I calculated maximum atomic spin moments for 14 crystals of two elements with LDA, using Quantum ESPRESSO. The results are collected in the table below. The geometries had been relaxed with PBE before I ran these calculations. The column with the mean atomic mass comes from the formulas, not from the calculations.

| crystal | structure | max. spin moment of an atom (μB) | mean atomic mass (u) |
|---|---|---|---|
| Co2Ir | I4/mcm | 1.731 | 103 |
| Ni2Ir | I4/mcm | 0.333 | 103 |
| CrSb2 | Pnn2 | 2.501 | 99 |
| Co5Ir | Amm2 | 1.815 | 81 |
| Co2Rh | Immm | 1.821 | 74 |
| MnSe | NiAs type | 3.927 | 67 |
| GaNi3 | Cu3Au type | 0.245 | 61 |
| Co2Cu | P-6m2 | 1.674 | 60 |
| CrNi4 | I4/m | 0.001 | 57 |
| MnNi | CsCl type | 3.182 | 57 |
| Fe2Ni | cubic Laves | 2.047 | 57 |
| MnSi | P2_13 | 0.785 | 42 |
| MnO2 | Pnma | 2.241 | 29 |
| CrO2 | P4_2/mnm | 1.719 | 28 |

The largest value of maximum atomic spin moment in this set, 3.927 μB, is that of MnSe. The smallest, 0.001 μB, is that of CrNi4. In this table, knowing the mean atomic mass of a crystal tells me little about its maximum atomic spin moment. For the 4 crystals that contain manganese, the maximum atomic spin moment averages 2.534 μB. For all other crystals in the table it averages 1.389 μB.